Calculations with PBE in VASP provided the density of states near the Fermi level and substitution energy of 15 tellurium-doped crystals, which are summarized in the table below.

\begin{tabular}{lrrrr}
\hline
crystal & crystal structure & defect & DOS within 0.4 eV of the Fermi level (states/eV per atom) & substitution energy (eV) \\
\hline
GaInP2 & C2/m & Te-doped, cell of 36 atoms & 0.45 & -0.163 \\
Ga4In2Sb5P & Pm & Te-doped, cell of 24 atoms & 0.13 & -0.080 \\
YSe & rock salt & Te-doped, cell of 32 atoms & 0.52 & 1.097 \\
Sc2PBr3 & P4/mmm & Te-doped, cell of 24 atoms & 0.28 & -1.174 \\
In2SbAs & P4mm & Te-doped, cell of 32 atoms & 0.46 & 0.052 \\
Ta5AuS & F-43m & Te-doped, cell of 28 atoms & 0.58 & 3.041 \\
Pd8PI & P-4 & Te-doped, cell of 40 atoms & 0.54 & 1.567 \\
YPd3I2N2 & Cc & Te-doped, cell of 32 atoms & 0.43 & 0.738 \\
Al3AsN2 & Imm2 & Te-doped, cell of 30 atoms & 0.12 & 1.142 \\
CsMn2P2 & I4/mmm & Te-doped, cell of 25 atoms & 0.69 & 0.934 \\
Sc8P3I3 & C2/m & Te-doped, cell of 28 atoms & 0.78 & -1.088 \\
AlInSbP & R3m & Te-doped, cell of 28 atoms & 0.15 & -0.143 \\
AlIn4Sb3N2 & R3m & Te-doped, cell of 30 atoms & 0.25 & -0.588 \\
GaIn2SbAs2 & P3m1 & Te-doped, cell of 24 atoms & 0.13 & 0.091 \\
TaSn2Se3S3 & – & Te-doped, sheet, cell of 27 atoms & 0.26 & 0.588 \\
\hline
\end{tabular}

No clear connection between the density of states near the Fermi level and the substitution energy can be seen in these data. If the table is split into the 3 crystals that contain aluminium and the remainder, the mean density of states near the Fermi level is 0.17 states/eV per atom in the first group and 0.44 states/eV per atom in the second. The defect energies are for neutral defects, with atoms exchanged with the pure elements.